# Computed electron affinity, band gap and ionisation energy for films with (11-20) faces that contain arsenic

For 7 films with (11-20) faces that contain arsenic, the table gives the electron affinity, band gap and ionisation energy as PBE+D4 calculations in VASP yield them. We take the geometries from an earlier relaxation with PBEsol.

```
crystal            crystal structure    film  electron affinity (eV)  band gap (eV)  ionisation energy (eV)
GaAlAs2(11-20)                  P3m1   8.0 Å                    3.91            1.4                   5.339
GaIn2SbAs2(11-20)               P3m1   6.5 Å                    4.50            0.3                   4.846
In2AsP(11-20)                    R3m   6.3 Å                    4.53            0.5                   5.012
LiInAsCl(11-20)                  R3m   6.3 Å                    3.93            1.1                   5.015
GaInAsP(11-20)                  P3m1   6.1 Å                    4.47            0.8                   5.268
GaAs(11-20)                 wurtzite  10.0 Å                    3.85            1.2                   5.070
AlBBiAs(11-20)                   R3m   7.9 Å                    4.17            0.4                   4.616
```

As a rule, the crystals with the larger electron affinity show the smaller band gap. GaAlAs2(11-20) and GaAs(11-20) run against this trend: GaAlAs2(11-20) has the larger electron affinity (3.91 eV against 3.85 eV), yet its band gap is larger, 1.4 eV against 1.2 eV. Averaged over the 4 crystals that contain indium, the electron affinity comes to 4.36 eV, compared with 3.98 eV for the rest. GaAs(11-20) has the smallest electron affinity of the set and In2AsP(11-20) the largest, with 3.85 eV and 4.53 eV.